The table lists the band gap and refractive index of 6 crystals that contain barium, calculated with AM05 in VASP. The geometries come from a prior relaxation with r2SCAN. Mean atomic masses are taken from the formulas, not from the calculations.

| crystal | structure | band gap (eV) | long-wavelength refractive index | mean atomic mass (u) |
|---|---|---|---|---|
| BaSr3O4 | Pm-3m | 2.5 | 1.99 | 58.02 |
| BaSrO2 | P4/mmm | 2.2 | 2.01 | 64.24 |
| Ba2SnO4 | I4/mmm | 2.8 | 2.06 | 65.34 |
| Ba2CuO2F | R-3m | 2.3 | 1.91 | 64.87 |
| BaO | rock salt | 2.0 | 2.05 | 76.66 |
| Ba3SrO4 | Pm-3m | 2.1 | 2.03 | 70.45 |

No crystal in the table exceeds the refractive index of Ba2SnO4, 2.06, and none falls below that of Ba2CuO2F, 1.91. Most crystals with a higher mean atomic mass also have a higher refractive index, with some exceptions. The trend does not always hold. Ba2CuO2F has a higher mean atomic mass than BaSr3O4 (64.87 u against 58.02 u), yet its refractive index is lower: 1.91 compared with 1.99.

As is usual for AM05, the calculated band gaps are likely smaller than measured ones.